Table of volume per atom, longitudinal speed of sound and Poisson's ratio: crystals of space group P4/mmm

For 11 crystals of space group P4/mmm, the following table gives the volume per atom, longitudinal speed of sound and Poisson's ratio. All values were calculated with SevenNet-0, using SevenNet.

\begin{tabular}{lrrr}
\hline
crystal & volume per atom (Å³) & longitudinal speed of sound (km/s) & Poisson's ratio \\
\hline
Tl2PBr & 25.213 & 2.467 & 0.416 \\
HfTiCN & 11.098 & 7.009 & 0.273 \\
ZrInCN & 12.934 & 6.784 & 0.290 \\
TaCo2Ag & 13.874 & 4.310 & 0.385 \\
NaBi & 29.154 & 2.235 & 0.347 \\
CoRuSi2 & 11.834 & 5.903 & 0.402 \\
Ba2ZrNbO6 & 14.922 & 6.372 & 0.287 \\
Y3InP2N2 & 19.219 & 5.888 & 0.291 \\
Ba3Zr2HfO9 & 15.214 & 6.435 & 0.256 \\
MgZrAl2O6 & 9.800 & 8.776 & 0.281 \\
NiPt2Ru & 14.012 & 4.567 & 0.358 \\
\hline
\end{tabular}

Looking down the column for Poisson's ratio, we find the highest value for Tl2PBr (0.416) and the lowest for Ba3Zr2HfO9 (0.256). Crystals with a higher longitudinal speed of sound mostly have a lower Poisson's ratio.

The tendency has exceptions. One is CoRuSi2, which has a higher longitudinal speed of sound than NaBi (5.903 km/s against 2.235 km/s) but a Poisson's ratio of 0.402, higher than the 0.347 of NaBi. A similar departure is seen with MgZrAl2O6 and Ba3Zr2HfO9. The longitudinal speed of sound of MgZrAl2O6 is higher than that of Ba3Zr2HfO9, 8.776 km/s against 6.435 km/s, but its Poisson's ratio, 0.281, is higher than that of Ba3Zr2HfO9, which is 0.256. Compare CoRuSi2 and Y3InP2N2. Their longitudinal speed of sound is almost equal, at 5.903 km/s and 5.888 km/s, whereas the Poisson's ratio is 0.402 for the one and 0.291 for the other. If we separate the 4 crystals that contain zirconium from the rest, we find a mean Poisson's ratio of 0.278 for them and of 0.353 for the others. It should be borne in mind that such calculations say nothing about whether each of these crystals can be prepared. Some are known only on paper.